# Calculated volume per atom and density of crystals of space group P4/mmm

Below are volume per atom and density for 12 crystals of space group P4/mmm. These are calculated values, obtained with PBE in VASP. Unlike the other columns, the mean atomic mass follows directly from the formula.

```
crystal     volume per atom (Å³)  mean atomic mass (u)  density (g/cm³)
Sr2AgCBr                  25.751                 75.01             4.84
BaSnTeO2                  23.086                 83.13             5.98
Mg6TeSe2S3                20.444                 43.96             3.57
La2Al8Ni                  19.980                 50.22             4.17
LiMgAg2                   17.471                 61.75             5.87
SrSn2PbO6                 13.979                 62.82             7.46
Sr3Hf2NbO9                13.925                 57.12             6.81
Sr3Ta2SnO9                13.771                 59.16             7.13
LiYHf2O6                  13.383                 54.88             6.81
SrCaTa2O6                 13.242                 58.56             7.34
Cu3Os                     12.713                 95.22            12.44
TiCd2SiO6                 10.571                 39.68             6.23
```

Cu3Os and Mg6TeSe2S3 mark the two ends of the density range. The value is 12.44 g/cm³ for Cu3Os and 3.57 g/cm³ for Mg6TeSe2S3. The volume per atom and the density tend to move in opposite directions in this table. Compare SrSn2PbO6 with TiCd2SiO6. The volume per atom is 13.979 Å³ for SrSn2PbO6 and 10.571 Å³ for TiCd2SiO6. The density is 7.46 g/cm³ for SrSn2PbO6 and 6.23 g/cm³ for TiCd2SiO6, so SrSn2PbO6 has the higher density despite its larger volume per atom. Heavier atoms make SrSn2PbO6 the denser of the two. Its mean atomic mass is 62.82 u, while that of TiCd2SiO6 is 39.68 u. This more than makes up for the larger volume per atom of SrSn2PbO6.